**Crystals that contain sodium: electronic permittivity and density**

This log entry collects the electronic permittivity and density of 7 crystals that contain sodium, calculated at the PBE level in ABINIT.

| crystal | electronic relative permittivity | density (g/cm³) |
|---|---|---|
| NaLiS (half-Heusler) | 3.6 | 1.705 |
| Na3I2Cl (P-3m1) | 3.1 | 3.207 |
| NaZnF3 (cubic perovskite) | 2.2 | 3.638 |
| NaAlH4 (I4_1/a) | 3.2 | 1.277 |
| NaLiBrCl (R3m) | 2.9 | 2.723 |
| NaH (rock salt) | 3.2 | 1.392 |
| NaBr (zinc blende) | 2.3 | 2.329 |

Crystals with a higher electronic permittivity tend to have a lower density, though not in every case. An exception is Na3I2Cl against NaBr. Its electronic permittivity is higher (3.1 against 2.3), yet its density is higher (3.207 g/cm³ against 2.329 g/cm³). Of all entries, NaLiS comes out with the highest electronic permittivity (3.6) and NaZnF3 with the lowest electronic permittivity (2.2).